The densities of crystals of space group R3m that contain lead

This table holds calculated values of the densities for 9 crystals of space group R3m that contain lead, obtained with LDA in SIESTA. The formula fixes the mean atomic mass, so this column does not depend on the calculations.

| crystal | density (g/cm³) | mean atomic mass (u) |
|---|---|---|
| Zn3HgPbS5 | 5.6 | 76 |
| Zn2SnPb2S5 | 6.6 | 82 |
| PbAs2Te2S2 | 6.7 | 97 |
| PbSb2Te2S2 | 6.8 | 110 |
| PbBiSbSe4 | 7.4 | 122 |
| SiSnPbC | 7.6 | 92 |
| PbBi2Te2S2 | 7.9 | 135 |
| Hg2SnPb2S5 | 8.0 | 109 |
| MgAu2Sn2Pb | 10.0 | 144 |

The density is highest for MgAu2Sn2Pb, at 10.0 g/cm³, and lowest for Zn3HgPbS5, at 5.6 g/cm³. In most cases, a crystal with a higher density also has a higher mean atomic mass. The tendency does not hold for SiSnPbC and PbSb2Te2S2. With 7.6 g/cm³ against 6.8 g/cm³, SiSnPbC has the higher density, yet its mean atomic mass is lower: 92 u against 110 u. Density equals mean atomic mass over volume per atom. For PbSb2Te2S2 the volume term is 26.83 Å³, for SiSnPbC it is 20.00 Å³, and this larger volume makes PbSb2Te2S2 the less dense crystal despite its heavier atoms. The series PbAs2Te2S2 6.7 g/cm³, PbSb2Te2S2 6.8 g/cm³, PbBi2Te2S2 7.9 g/cm³ replaces one element by the next one down its group, and the density increases at every step. Averaged over the 6 crystals that contain sulfur, the density is 6.9 g/cm³, compared with 8.3 g/cm³ for the rest.